### Calculated mean nearest-neighbour distance, density of states near the Fermi level and formation energy for crystals that contain carbon

For 8 crystals that contain carbon, we calculated the mean nearest-neighbour distance, density of states near the Fermi level and formation energy with SOGGA11, using VASP 6.6.1. The results are given below. Mean atomic masses are obtained from the formula and are not results of the calculations.

| crystal | mean nearest-neighbour distance (Å) | DOS within 0.2 eV of the Fermi level (states/eV per atom) | formation energy (eV/atom) | mean atomic mass (u) |
|---|---|---|---|---|
| TaWSiC (R3m) | 2.2875 | 0.731 | -0.24 | 101 |
| HfWSiC (R3m) | 2.3078 | 0.251 | -0.46 | 101 |
| ZrWSiC (R3m) | 2.3099 | 0.316 | -0.48 | 79 |
| TiWSiC (R3m) | 2.2652 | 0.697 | -0.46 | 68 |
| V2SnC (P6_3/mmc) | 2.2922 | 0.850 | -0.56 | 58 |
| V2GeC (P6_3/mmc) | 2.2166 | 0.726 | -0.68 | 47 |
| V2GaC (P6_3/mmc) | 2.2219 | 0.639 | -0.66 | 46 |
| Si2C (I4_1/amd) | 1.9149 | 0.255 | 0.11 | 23 |

A higher mean atomic mass is, in most cases, accompanied by a larger mean nearest-neighbour distance. TaWSiC departs from this trend. Its mean atomic mass is higher than that of ZrWSiC (101 u against 79 u), yet its mean nearest-neighbour distance is smaller (2.2875 Å against 2.3099 Å). Along the series TiWSiC 2.2652 Å, ZrWSiC 2.3099 Å, HfWSiC 2.3078 Å, the mean nearest-neighbour distance changes direction as the element moves down its group.